### Films with (100) faces and their calculated work function, mean nearest-neighbour distance and surface energy

Listed here are 14 films with (100) faces with their work function, mean nearest-neighbour distance and surface energy, calculated at the r2SCAN+SOC level using the unnamed code.

| crystal | crystal structure | film | work function (eV) | mean nearest-neighbour distance (Å) | surface energy (J/m²) |
|---|---|---|---|---|---|
| BaAg2Ge2(100) | I4/mmm | 6.8 Å | 3.65 | 2.730 | 0.8 |
| CuAuSn(100) | I4/mmm | 4.1 Å | 4.35 | 2.592 | 0.9 |
| LaMg2Zn2(100) | I4/mmm | 4.3 Å | 3.39 | 2.717 | 1.0 |
| RuSn2(100) | I4/mcm | 12.7 Å | 4.39 | 2.691 | 1.1 |
| YScSb(100) | P4/nmm | 10.7 Å | 3.55 | 3.064 | 1.2 |
| Hf2In5(100) | P4/mbm | 15.3 Å | 3.85 | 2.988 | 1.3 |
| ZnGaCuIr(100) | I-4m2 | 9.5 Å | 4.53 | 2.537 | 1.6 |
| YCu2Si2(100) | I4/mmm | 7.9 Å | 4.18 | 2.459 | 1.8 |
| Zr2TaGe2(100) | P4/mbm | 6.9 Å | 3.77 | 2.693 | 2.5 |
| VRh8(100) | I4/mmm | 8.0 Å | 4.40 | 2.571 | 2.6 |
| Zr2WSi2(100) | P4/mbm | 13.3 Å | 3.89 | 2.573 | 2.7 |
| Ta8W(100) | I4/mmm | 19.6 Å | 3.81 | 2.779 | 2.7 |
| Ta4W(100) | I4/m | 10.9 Å | 4.06 | 2.735 | 3.1 |
| TiMo8(100) | I4/mmm | 9.4 Å | 4.10 | 2.611 | 3.6 |

TiMo8(100) has the highest surface energy in the table, at 3.6 J/m², while BaAg2Ge2(100) has the lowest, at 0.8 J/m². I find no clear connection between the work function and the surface energy of these crystals.